# Computed values of effective electron mass and band gap across crystals of three elements

For 7 crystals of three elements, the effective electron mass and band gap were calculated with PBE+U using VASP 6.6.1. The results are collected in the following table. Prior to these calculations, all structures were relaxed with r2SCAN. The mean atomic mass listed in the table is not a result of the calculations but follows directly from the chemical formula.

```
crystal   structure  mean atomic mass (u)  electron mass (mₑ)  band gap (eV)
Ga2CdSe4        I-4                 81.11                0.14           1.46
Ga2HgSe4        I-4                 93.70                0.11           1.00
ZnGa2Se4        I-4                 74.39                0.15           1.62
Mg3Zn2O5       C2/m                 28.37                0.29           3.20
ZnHgS2       P6_3mc                 82.52                0.08           0.53
CaGa2Se4        I-4                 70.77                0.24           2.31
MgTiO3          R3c                 24.03                1.86           3.97
```

For this set, the effective electron mass and the band gap rank the crystals identically.